## Effective electron mass and band gap of crystals that contain lithium

Each row of the table is one of 9 crystals that contain lithium, and the columns give the effective electron mass and band gap. All values come from calculations with AM05, run in Quantum ESPRESSO 7.5. Structural relaxation was done beforehand with PBEsol, and the values here were calculated on those structures.

| crystal | electron mass (mₑ) | band gap (eV) |
|---|---|---|
| NaLiAs2Se4 (Cm) | 0.117 | 0.5 |
| Li2CuBr3 (P-3m1) | 0.300 | 2.0 |
| NaLi5As2 (P3m1) | 0.330 | 0.8 |
| NaLi5P2 (P3m1) | 0.346 | 0.9 |
| Cs2LiGaCl6 (Fm-3m) | 0.495 | 2.6 |
| LiH2N (I-4) | 0.557 | 3.4 |
| LiBe2BO3F2 (R32) | 0.660 | 6.4 |
| NaLiTa2O6 (R3) | 2.408 | 4.6 |
| NaLiN2O6 (R-3) | 3.064 | 3.0 |

Of all crystals in the table, NaLiN2O6 has the largest effective electron mass (3.064 mₑ) and NaLiAs2Se4 the smallest (0.117 mₑ). The band gap and the effective electron mass tend to go together in this table: a larger band gap usually comes with a larger effective electron mass. Compare LiBe2BO3F2 with NaLiN2O6. Although LiBe2BO3F2 has the larger band gap (6.4 eV, against 3.0 eV for NaLiN2O6), its effective electron mass of 0.660 mₑ is smaller than the 3.064 mₑ of NaLiN2O6. For the 3 crystals in the table that contain oxygen, the effective electron mass averages 2.044 mₑ, while the remaining crystals average 0.357 mₑ. Measured band gaps are usually larger than those calculated with AM05.